## Mean nearest-neighbour distance, formation energy and density of states near the Fermi level computed for a set of crystals of space group Pm that contain silicon

Below are calculated mean nearest-neighbour distance, formation energy and density of states near the Fermi level for 10 crystals of space group Pm that contain silicon. The method throughout is PBE, and the code is GPAW 26.7.0. The mean atomic mass column is taken from the formula, not from any of the runs.

| crystal | mean nearest-neighbour distance (Å) | formation energy (eV/atom) | mean atomic mass (u) | DOS within 0.2 eV of the Fermi level (states/eV per atom) |
|---|---|---|---|---|
| Ni2PdSi4Ge | 2.35 | -0.1732 | 51.1 | 0.4 |
| NiPdPt2Si4 | 2.40 | -0.5747 | 83.5 | 0.3 |
| Co2Ni2Si3Ge | 2.30 | -0.4420 | 49.0 | 0.4 |
| HfNiIr2Si4 | 2.39 | -0.4195 | 91.7 | 0.5 |
| Pd2Pt2Si3Ge | 2.46 | -0.5557 | 95.0 | 0.3 |
| Ni3IrSi2Ge2 | 2.34 | -0.4329 | 71.2 | 0.3 |
| Ta2PtWSi4 | 2.51 | -0.2011 | 106.6 | 0.6 |
| CoPdPt2Si4 | 2.38 | -0.5956 | 83.5 | 0.3 |
| Ni3IrSi4 | 2.33 | -0.5439 | 60.1 | 0.3 |
| NiPt2IrSi4 | 2.40 | -0.6231 | 94.2 | 0.3 |

On the whole, the mean nearest-neighbour distance goes up as the mean atomic mass goes up. Expect some exceptions. Take HfNiIr2Si4 (mean atomic mass 91.7 u, mean nearest-neighbour distance 2.39 Å) and NiPdPt2Si4 (mean atomic mass 83.5 u, mean nearest-neighbour distance 2.40 Å). The first has the higher mean atomic mass, but its mean nearest-neighbour distance is smaller, which goes against the trend. Of all the entries, Ta2PtWSi4 has the largest mean nearest-neighbour distance, at 2.51 Å, and Co2Ni2Si3Ge has the smallest, at 2.30 Å.